# Calculated density of states near the Fermi level and degree of spin polarisation near the Fermi level, crystals that contain terbium

For 12 crystals that contain terbium, the density of states near the Fermi level and degree of spin polarisation near the Fermi level were calculated with PBE using VASP 6.6.1. The results are tabulated below.

| crystal | structure | DOS within 0.2 eV of the Fermi level (states/eV per atom) | degree of spin polarisation (%) |
|---|---|---|---|
| TbRhSi3 | I4mm | 1.06 | 72.7 |
| TbInAu2 | Heusler | 1.64 | 70.7 |
| TbS | rock salt | 2.86 | 89.0 |
| TbTe | WC type | 3.30 | 66.3 |
| Tb3Al | Cu3Au type | 4.19 | 72.3 |
| TbGa5Co | P4/mmm | 0.91 | 68.8 |
| TbO | rock salt | 2.51 | 89.2 |
| TbSe | rock salt | 2.95 | 88.5 |
| TbTe | rock salt | 3.13 | 87.4 |
| Tb2BiO2 | I4/mmm | 1.74 | 92.8 |
| TbNi4Si | Cmmm | 1.40 | 56.8 |
| TbY2ClO4 | P4/mmm | 0.67 | 94.8 |

At the top of the range for density of states near the Fermi level stood Tb3Al with 4.19 states/eV per atom, and at the bottom stood TbY2ClO4 with 0.67 states/eV per atom. No clear tendency linked the degree of spin polarisation near the Fermi level to the density of states near the Fermi level among these crystals. The density of states near the Fermi level increased steadily down the group: TbO 2.51 states/eV per atom, TbS 2.86 states/eV per atom, TbSe 2.95 states/eV per atom, TbTe (rock salt) 3.13 states/eV per atom.